Results for crystals of space group P-6m2: density, formation energy and volume per atom

Below you will find density, formation energy and volume per atom of 7 crystals of space group P-6m2. The numbers come from PET-OMat-S calculations run in UPET 0.3.1. Keep in mind that the mean atomic mass is taken from the formula rather than calculated.

```json
[
  {"crystal": "Nb4CrC2N3", "density (g/cm³)": 7.61, "formation energy (eV/atom)": -0.711, "volume per atom (Å³)": 10.68, "mean atomic mass (u)": 48.97},
  {"crystal": "Ti6AlSiC4", "density (g/cm³)": 4.34, "formation energy (eV/atom)": -0.842, "volume per atom (Å³)": 12.44, "mean atomic mass (u)": 32.53},
  {"crystal": "La2Zn6Si3Pb", "density (g/cm³)": 6.63, "formation energy (eV/atom)": -0.107, "volume per atom (Å³)": 20.07, "mean atomic mass (u)": 80.13},
  {"crystal": "V2SbTe", "density (g/cm³)": 6.88, "formation energy (eV/atom)": -0.117, "volume per atom (Å³)": 21.20, "mean atomic mass (u)": 87.81},
  {"crystal": "Mn2BiSb", "density (g/cm³)": 8.32, "formation energy (eV/atom)": 0.088, "volume per atom (Å³)": 21.99, "mean atomic mass (u)": 110.15},
  {"crystal": "LaGaGe", "density (g/cm³)": 6.59, "formation energy (eV/atom)": -0.733, "volume per atom (Å³)": 23.62, "mean atomic mass (u)": 93.75},
  {"crystal": "Cd3Te2Se", "density (g/cm³)": 6.77, "formation energy (eV/atom)": -0.290, "volume per atom (Å³)": 27.45, "mean atomic mass (u)": 111.90}
]
```

Sorting by formation energy mostly sorts by density as well: crystals with a higher formation energy generally show a higher density. Compare La2Zn6Si3Pb with Nb4CrC2N3: La2Zn6Si3Pb has the higher formation energy, -0.107 eV/atom against -0.711 eV/atom, and still its density is lower, 6.63 g/cm³ against 7.61 g/cm³.